Calculated mean nearest-neighbour distance and net spin moment per atom for crystals that contain gallium

I ran r2SCAN calculations in the unnamed plane-wave code for 6 crystals that contain gallium, and the table gives their mean nearest-neighbour distance and net spin moment per atom. The mean atomic mass column is derived from the formulas, not from the calculations.

| crystal | structure | mean nearest-neighbour distance (Å) | net moment per atom (μB) | mean atomic mass (u) |
|---|---|---|---|---|
| GaFe2Co | F-43m | 2.480 | 1.595 | 60 |
| TbYGa4 | P6/mmm | 2.671 | 1.025 | 88 |
| La3Eu3Ga2O10 | Fmm2 | 2.093 | 1.221 | 65 |
| Sc3GaCu2O8 | R-3m | 1.995 | 0.143 | 33 |
| Gd2GaAu2P | P-6m2 | 2.712 | 2.425 | 135 |
| GdMgGa | P-62m | 2.926 | 2.361 | 84 |

In this set, Gd2GaAu2P has the largest net spin moment per atom and Sc3GaCu2O8 the smallest net spin moment per atom, with values of 2.425 μB and 0.143 μB. Crystals with a larger mean nearest-neighbour distance mostly have a larger net spin moment per atom as well. TbYGa4 does not follow this: its mean nearest-neighbour distance is larger than that of GaFe2Co (2.671 Å against 2.480 Å), yet its net spin moment per atom is smaller (1.025 μB against 1.595 μB).